Calculated maximum zone-centre phonon frequency without LO shift and volume per atom for crystals that contain calcium

Listed are 13 crystals that contain calcium. For each, maximum zone-centre phonon frequency without LO shift and volume per atom were calculated with PET-OMat-S, using UPET 0.3.1.

| crystal | max. phonon at Γ, no LO shift (cm⁻¹) | volume per atom (Å³) |
|---|---|---|
| Na2Ca2SbAs (P4mm) | 215.75 | 32.9 |
| Rb2CaSnBr6 (P4/mmm) | 190.61 | 39.4 |
| CaLiAs (P-6m2) | 438.25 | 21.7 |
| Ca3CrReSe7 (I4mm) | 272.51 | 25.5 |
| Ca2TiMnBi4 (P-4m2) | 200.61 | 27.9 |
| CaMgB8 (Pmn2_1) | 1090.92 | 9.4 |
| CaCdO2 (P-4m2) | 429.73 | 17.5 |
| Ca3BiP (Pm-3m) | 344.16 | 31.9 |
| BaCaHf2O6 (P4/mmm) | 806.17 | 14.3 |
| CaAl4As4Se (R3m) | 383.72 | 25.5 |
| CaZnGeSe3 (P-6) | 174.39 | 25.5 |
| CaLiPb (P-6m2) | 320.89 | 26.3 |
| BaCaLi2Bi2 (P-3m1) | 329.17 | 29.9 |

Crystals with a larger volume per atom tend to have a lower maximum zone-centre phonon frequency without LO shift. Ca3BiP and CaZnGeSe3 do not follow this tendency. The volume per atom of Ca3BiP is larger (31.9 Å³ vs. 25.5 Å³), yet its maximum zone-centre phonon frequency without LO shift is higher than that of CaZnGeSe3 (344.16 cm⁻¹ vs. 174.39 cm⁻¹). Among the crystals listed, volume per atom is largest for Rb2CaSnBr6 and smallest for CaMgB8, with 39.4 Å³ and 9.4 Å³ respectively.